Table: bulk modulus and formation energy for crystals that contain zinc

All values below come from PBE calculations in GPAW and give the bulk modulus and formation energy of 7 crystals that contain zinc.

```
crystal,bulk modulus (GPa),formation energy (eV/atom)
Mg2ZnCdS4 (P3m1),57,-1.075
ZnHgSe2 (P6_3mc),48,-0.443
CsZn2 (cubic Laves),13,0.242
CdZnS2 (P-4m2),62,-0.726
Zn2SeS (P3m1),63,-0.754
ZnCdO2 (P-4m2),110,-1.180
ZnCd (WC type),48,0.093
```

The highest formation energy belongs to CsZn2 (0.242 eV/atom), the lowest to ZnCdO2 (−1.180 eV/atom). Sorting by bulk modulus roughly reverses the order by formation energy: the higher the bulk modulus, the lower the formation energy, on the whole. Compare CdZnS2 with Mg2ZnCdS4: the bulk modulus of CdZnS2 is higher at 62 GPa (against 57 GPa), but its formation energy of −0.726 eV/atom is higher than the −1.075 eV/atom of Mg2ZnCdS4. Of the crystals listed, 3 contain sulfur. Their mean formation energy is −0.852 eV/atom, that of the others −0.322 eV/atom.